**Results for crystals of two elements: band gaps**

The following 14 crystals of two elements were calculated with HSE06@PBE in GPAW. The table gives their band gaps. All structures had previously been relaxed with r2SCAN+D3(BJ). Mean atomic masses are taken from the chemical formulas, not from the calculations.

```
crystal,structure,band gap (eV),mean atomic mass (u)
HgI2,P4_2/nmc,2.057,151
InTe,P-6m2,0.872,121
HfSe2,CdI2 type,1.259,112
HgO,Pnma,2.170,108
PI3,P6_3,2.764,103
GaSe,R3m,1.688,74
Sb2S3,Pnma,1.829,68
AsS,C2/c,2.288,53
ZrS2,CdI2 type,1.861,52
As2S3,P2_1/c,2.736,49
ZrCl4,P2/c,5.162,47
AsCl3,P2_12_12_1,4.899,45
BeCl2,fluorite,3.165,27
HCl,I4mm,6.744,18
```

As a rule, the mean atomic mass falls as the band gap rises, although individual crystals deviate. One exception is PI3 compared with ZrS2. Its band gap of 2.764 eV exceeds the 1.861 eV of ZrS2, while its mean atomic mass of 103 u is higher than the 52 u of ZrS2. Of the crystals listed, 4 contain chlorine. Their mean band gap is 4.992 eV, while the others average 1.952 eV.